# Crystals of space group P3m1: formation energy, density, bulk modulus and minimum optical phonon frequency

Below are 19 crystals of space group P3m1. For each, the formation energy, density, bulk modulus and minimum optical phonon frequency are given. The values come from PBE+D3 calculations in CP2K.

```
crystal     formation energy (eV/atom)  density (g/cm³)  bulk modulus (GPa)  min. optical phonon at Γ (cm⁻¹)
InBPN                            −0.20              5.1                 131                            130.9
Al3AsP2                          −0.62              2.8                  79                             78.7
Al3As2P                          −0.54              3.3                  74                             68.1
Al2SbAs                          −0.29              3.9                  59                             56.8
AlTlAsP                          −0.14              5.5                  58                             46.3
AlIn2AsP2                        −0.34              4.3                  64                             40.9
Al2GePbI2                        −0.24              5.6                  27                             38.2
AlIn3SbAs3                       −0.21              5.1                  51                             31.0
GaIn2Sb3                         −0.14              5.4                  43                             31.0
In2SbP                           −0.15              5.1                  47                             27.8
Zn2Cd2TeS3                       −0.65              4.9                  57                             20.3
Ag2PbAsI                         −0.16              7.4                  34                             20.0
Cd2Hg2SeS3                       −0.43              6.2                  54                             19.9
Cd2Hg2TeS3                       −0.36              6.3                  50                             18.3
Cd3TeSeS                         −0.54              5.4                  48                             18.2
Hg3Te2S                          −0.10              7.6                  42                             12.9
Cd4Hg2Se5S                       −0.47              6.2                  49                             12.6
SiPb3                             0.42              7.3                  28                             11.9
Hg3TeSeS                         −0.12              7.7                  46                             11.9
```

InBPN has the highest bulk modulus in the table, 131 GPa. Al2GePbI2 has the lowest bulk modulus, 27 GPa. The bulk modulus and the density tend to move in opposite directions. A higher bulk modulus usually comes with a lower density. Not every pair fits. For Cd2Hg2SeS3 the bulk modulus is 54 GPa and the density is 6.2 g/cm³. For In2SbP they are 47 GPa and 5.1 g/cm³. The density of Cd2Hg2SeS3 is higher, although its bulk modulus is higher. Split the table. The 6 crystals that contain phosphorus average 76 GPa in bulk modulus. The others average 45 GPa.